## Band gap and mean nearest-neighbour distance of crystals that contain chlorine

For 12 crystals that contain chlorine, band gap and mean nearest-neighbour distance were computed. The method was SCAN, and the program was VASP. The table shows the results. No calculation is needed for the mean atomic mass. The formula gives it.

```
crystal   structure  band gap (eV)  mean atomic mass (u)  mean nearest-neighbour distance (Å)
Cs3RbCl4      Im-3m            5.7                  78.2                                 3.53
TlCl      CsCl type            2.4                 119.9                                 3.31
TlCl           Cmcm            2.8                 119.9                                 2.94
Rb2TeCl6      Fm-3m            2.6                  56.8                                 2.79
Rb2PbCl6      Fm-3m            1.3                  65.6                                 2.78
CaCl2        rutile            5.9                  37.0                                 2.73
NaLiCl2      P4/mmm            6.5                  25.2                                 2.67
InAgPCl       P-6m2            0.0                  72.3                                 2.65
AgCl       wurtzite            1.5                  71.7                                 2.57
Mg4AsCl5      P-62m            3.2                  34.9                                 2.51
Mg2PCl         P3m1            2.4                  28.8                                 2.49
CsClO3          R3m            5.9                  43.3                                 1.83
```

Crystals with a larger mean nearest-neighbour distance mostly have a higher mean atomic mass as well. Compare NaLiCl2 and CsClO3. For NaLiCl2, the mean nearest-neighbour distance is 2.67 Å, for CsClO3 it is 1.83 Å. So the mean nearest-neighbour distance of NaLiCl2 is larger. But the mean atomic mass of NaLiCl2, 25.2 u, is lower than that of CsClO3, 43.3 u.